## Single layers: mean nearest-neighbour distance and energy above the bulk

Each row of the table is one of 15 single layers, and the columns give its mean nearest-neighbour distance and energy above the bulk. The numbers were calculated in UPET 0.3.1 with PET-OMAD-S+D3(BJ).

```
crystal      mean nearest-neighbour distance (Å)  energy above the bulk (J/m²)
WS2                                       2.3931                           0.9
Sb4Te3S3                                  2.7269                           0.7
LiGaCl4                                   2.3609                           0.3
GeP                                       2.3300                           0.8
W2Se3S                                    2.4528                           0.9
WPBr                                      2.4802                           1.0
WMoSe4                                    2.5090                           0.9
W2SeS3                                    2.4094                           0.9
MoSe2                                     2.5055                           0.9
Sb2TeSe2                                  2.8737                           0.7
BiSb3Te2Se4                               2.8180                           0.7
In3Se2S                                   2.5686                           0.5
MgZnCl4                                   2.4505                           0.3
WMoSe2S2                                  2.4241                           0.9
AlB3P2N2                                  1.6123                           0.5
```

The mean nearest-neighbour distance ranges from 1.6123 Å for AlB3P2N2 to 2.8737 Å for Sb2TeSe2. The energy above the bulk and the mean nearest-neighbour distance do not follow each other in any clear way here.